# Crystals of space group Cm that contain nitrogen: band gaps

The band gaps listed here for 12 crystals of space group Cm that contain nitrogen are calculated values. We obtained them with r2SCAN in GPAW. Before these calculations, all structures had been relaxed with PBE. The mean atomic mass is included for reference. It follows from the formula and involves no calculation of the crystal.

```
crystal,band gap (eV),mean atomic mass (u)
Al3Ga2InN6,2.4,34.94
GaIn5As2N4,0.0,70.81
YAlGa4N6,2.5,39.90
InAlN2,1.5,42.45
ScGaN2,2.6,35.67
YGa4InN6,1.8,47.22
AlGaIn2N4,1.1,47.80
Al3Ga3P5N,0.4,38.25
Al5GaN6,4.2,24.06
Al3BN4,4.9,18.47
Ga3AlN4,2.8,36.52
YGaN2,1.6,46.66
```

The mean atomic mass and the band gap mostly move in opposite directions: a higher mean atomic mass usually comes with a smaller band gap. YGa4InN6 and Al3Ga3P5N go against this tendency. YGa4InN6 has the higher mean atomic mass of the two (47.22 u against 38.25 u), yet its band gap (1.8 eV) is larger than that of Al3Ga3P5N (0.4 eV). Al3BN4 has the largest band gap in the table, at 4.9 eV. The smallest band gap belongs to GaIn5As2N4, at 0.0 eV.

Some of the crystals listed exist only on paper. Calculations like these do not show which of them can be made.